Calculated mean nearest-neighbour distance and surface energy for films that contain rhenium

For 7 films that contain rhenium, the table gives the mean nearest-neighbour distance and surface energy calculated with MACE-MPA-0 in MACE 0.3.16.

```
crystal	crystal structure	film	mean nearest-neighbour distance (Å)	surface energy (J/m²)
ReMo4(100)	C2/m	19.1 Å	2.656	2.959
HfReSi(10-10)	P-62m	12.0 Å	2.563	2.777
AlRe2B2(110)	Cmmm	8.8 Å	2.063	2.588
ReB2(10-10)	P6_3/mmc	5.0 Å	1.896	2.502
MgReN2(11-20)	P6_3/mmc	5.8 Å	2.035	1.210
AgReO4(001)	I4_1/a	11.6 Å	1.871	0.254
ReTe2(001)	Pa-3	6.5 Å	2.692	0.217
```

The highest surface energy in the table belongs to ReMo4(100) (2.959 J/m²), the lowest to ReTe2(001) (0.217 J/m²). Surface energy shows no clear dependence on mean nearest-neighbour distance here. A similar mean nearest-neighbour distance does not imply a similar surface energy: AlRe2B2(110) and MgReN2(11-20) have 2.063 Å and 2.035 Å, but 2.588 J/m² and 1.210 J/m².